For 10 crystals that contain magnesium, we collect here the density, Poisson's ratio, formation energy and Debye temperature as calculated with SevenNet-l3i5 using SevenNet 0.13.0.

<table>
<tr><th>crystal</th><th>density (g/cm³)</th><th>Poisson's ratio</th><th>formation energy (eV/atom)</th><th>elastic Debye temperature (K)</th></tr>
<tr><td>MgPtSb (half-Heusler)</td><td>8.817</td><td>0.36</td><td>−0.718</td><td>216.2</td></tr>
<tr><td>Mg3Se2S (Imm2)</td><td>2.841</td><td>0.34</td><td>−1.301</td><td>279.3</td></tr>
<tr><td>MgZnCd2O4 (Amm2)</td><td>5.400</td><td>0.38</td><td>−1.492</td><td>316.7</td></tr>
<tr><td>Mg6CdHgF16 (C2/m)</td><td>4.186</td><td>0.31</td><td>−3.113</td><td>415.6</td></tr>
<tr><td>MgBiSbO6 (P4_2nm)</td><td>6.638</td><td>0.28</td><td>−1.495</td><td>453.6</td></tr>
<tr><td>Mg2GaInO5 (P6_3/mmc)</td><td>4.752</td><td>0.33</td><td>−2.157</td><td>474.4</td></tr>
<tr><td>Mg2BiSb3O12 (Cmm2)</td><td>6.231</td><td>0.27</td><td>−1.621</td><td>511.1</td></tr>
<tr><td>Mg3ZnO4 (R-3m)</td><td>4.294</td><td>0.27</td><td>−2.351</td><td>675.2</td></tr>
<tr><td>Mg5Zn2O7 (Immm)</td><td>4.404</td><td>0.26</td><td>−2.303</td><td>686.5</td></tr>
<tr><td>Mg2Al3GaO8 (R-3m)</td><td>3.880</td><td>0.29</td><td>−2.763</td><td>734.3</td></tr>
</table>

Among these crystals, Mg2Al3GaO8 has the highest Debye temperature at 734.3 K, while MgPtSb has the lowest at 216.2 K. Broadly, crystals with a higher Poisson's ratio tend to have a lower Debye temperature. Still, there are departures from the trend, such as Mg2Al3GaO8 and Mg2BiSb3O12. Here Mg2Al3GaO8 has the higher Poisson's ratio, at 0.29 against 0.27, while its Debye temperature is higher, at 734.3 K against 511.1 K. Splitting the table helps here: the 7 crystals that contain oxygen average 550.3 K in Debye temperature, the remaining ones 303.7 K.